**Films with (100) faces, calculated surface energy and mean nearest-neighbour distance**

The surface energy and mean nearest-neighbour distance of 9 films with (100) faces in this table come from PET-MAD-S 1.6 calculations in UPET 0.3.1.

| crystal | crystal structure | film | surface energy (J/m²) | mean nearest-neighbour distance (Å) |
|---|---|---|---|---|
| TlAuSe2(100) | I-4m2 | 9.2 Å | -0.06 | 2.633 |
| Cs2IF(100) | P4/mbm | 8.7 Å | 0.14 | 3.078 |
| In2Hg(100) | I4/mmm | 5.1 Å | 0.46 | 3.154 |
| YTeF(100) | P4/nmm | 6.1 Å | 0.73 | 2.478 |
| LaZnSbO(100) | P4/nmm | 6.4 Å | 0.81 | 2.460 |
| LaAl2BiO6(100) | I-42m | 10.7 Å | 1.43 | 1.968 |
| LaRh2B2C(100) | I4/mmm | 7.7 Å | 1.93 | 1.901 |
| W2MoSi6(100) | C2/m | 7.9 Å | 2.15 | 2.534 |
| TaMoN(100) | P4/nmm | 7.7 Å | 3.39 | 2.115 |

The largest mean nearest-neighbour distance belongs to In2Hg(100) (3.154 Å), the smallest to LaRh2B2C(100) (1.901 Å). Crystals with a larger mean nearest-neighbour distance mostly have a lower surface energy. The trend fails for In2Hg(100) against TlAuSe2(100). Mean nearest-neighbour distance: 3.154 Å and 2.633 Å. Surface energy: 0.46 J/m² and -0.06 J/m². So In2Hg(100) has the larger mean nearest-neighbour distance, yet its surface energy is higher. W2MoSi6(100) and LaZnSbO(100) likewise go against the tendency. The mean nearest-neighbour distance of W2MoSi6(100) is larger (2.534 Å against 2.460 Å), and still its surface energy is higher (2.15 J/m² against 0.81 J/m²).